Here we give the lattice parameter c and volume per atom for 12 crystals of space group Fmm2. These are calculated values, obtained with r2SCAN+SOC in the unnamed code.

| crystal | c (Å) | volume per atom (Å³) |
|---|---|---|
| AlCu2Sn3 | 9.17 | 19.13 |
| Co2Sn3Pb | 8.97 | 18.64 |
| ZrHfTa2Si2 | 8.79 | 17.21 |
| ZrTa3Si2 | 8.79 | 16.70 |
| Ta3NbSi2 | 8.73 | 16.07 |
| Al3Cu2Sn | 8.56 | 15.83 |
| TiTa3Si2 | 8.68 | 15.82 |
| Ta3MoSi2 | 8.65 | 15.62 |
| Ti3MoSi2 | 8.64 | 15.04 |
| V3MoSi2 | 8.14 | 13.46 |
| Nb4C3N | 10.49 | 11.38 |
| Nb4CN3 | 10.31 | 11.00 |

Nb4C3N has the largest lattice parameter c in the set, at 10.49 Å, while the smallest lattice parameter c belongs to V3MoSi2, at 8.14 Å. Knowing the volume per atom of a crystal in this set tells us little about its lattice parameter c. Mean lattice parameter c: 9.84 Å for the 3 crystals that contain niobium, 8.71 Å for all others.